Below are volume per atom, density and bulk modulus of 14 crystals that contain silicon. The values come from PBEsol calculations run in VASP 6.6.1.

\begin{tabular}{lrrr}
\hline
crystal & volume per atom (Å³) & density (g/cm³) & bulk modulus (GPa) \\
\hline
W2SiB (P-6m2) & 12.878 & 13.107 & 269 \\
RuWSi2 (Heusler) & 13.148 & 10.770 & 254 \\
ZrHf2Si4SnO16 (P-4m2) & 10.766 & 6.011 & 222 \\
CoPtSi2 (Pmc2\_1) & 13.057 & 9.862 & 207 \\
NbMoSi4 (P4/mmm) & 13.849 & 6.019 & 201 \\
NiPt3Si8 (Pm-3m) & 15.221 & 7.897 & 155 \\
Sc2SiSnO7 (Cm) & 12.869 & 4.090 & 123 \\
TiSiO4 (F-43m) & 20.605 & 1.880 & 116 \\
Cu2HgSiS4 (I-42m) & 18.817 & 5.339 & 85 \\
Si5Ge3 (P-4m2) & 20.939 & 3.552 & 84 \\
Mg2SiGeP4 (I-4) & 21.305 & 2.662 & 72 \\
Si3Ge5Sn2 (I-4m2) & 23.900 & 4.758 & 68 \\
Si3As4 (P-43m) & 21.169 & 4.302 & 64 \\
CdCuAgSiSe4 (I-4) & 23.433 & 5.561 & 64 \\
\hline
\end{tabular}

- The largest volume per atom in the table belongs to Si3Ge5Sn2 (23.900 Å³), the smallest to ZrHf2Si4SnO16 (10.766 Å³).
- Bulk modulus and volume per atom tend to move in opposite directions: where bulk modulus is higher, volume per atom is usually smaller.
- RuWSi2 and Sc2SiSnO7 go against this tendency. RuWSi2 has the higher bulk modulus (254 GPa against 123 GPa), yet its volume per atom is larger: 13.148 Å³ against 12.869 Å³.
- Comparing W2SiB with ZrHf2Si4SnO16 gives a further exception. With 269 GPa, the bulk modulus of W2SiB is higher than the 222 GPa of ZrHf2Si4SnO16, but the volume per atom of W2SiB is larger: 12.878 Å³ versus 10.766 Å³.
- Averaged over the 3 crystals that contain germanium, volume per atom is 22.048 Å³. Over the remaining crystals it is 15.983 Å³.

Not all of these crystals are known to be makeable. Some are purely hypothetical, and these calculations cannot tell which can be made.